Calculated formation energy, mean nearest-neighbour distance, band gap and density for crystals that contain boron

This page collects calculated formation energy, mean nearest-neighbour distance, band gap and density for 6 crystals that contain boron. The calculations used MS-B86bl in VASP.

```
crystal     structure  formation energy (eV/atom)  mean nearest-neighbour distance (Å)  band gap (eV)  density (g/cm³)
Ni2BC            C2/m                      0.1809                                1.771           0.00             7.16
Ga3In4BSb8       P3m1                      0.0341                                2.604           0.00             5.57
B4As3P             Cm                     -0.1618                                2.023           1.28             4.66
NiB              Cmcm                     -0.2452                                1.939           0.00             7.27
B2AsP              Cm                     -0.2566                                1.994           1.27             4.14
B4AsP3             Cm                     -0.3569                                1.976           1.32             3.57
```

In this table, the band gap tends to drop as the density rises. Compare B4As3P (density 4.66 g/cm³, band gap 1.28 eV) with B2AsP (density 4.14 g/cm³, band gap 1.27 eV). Here the crystal with the higher density has the larger band gap.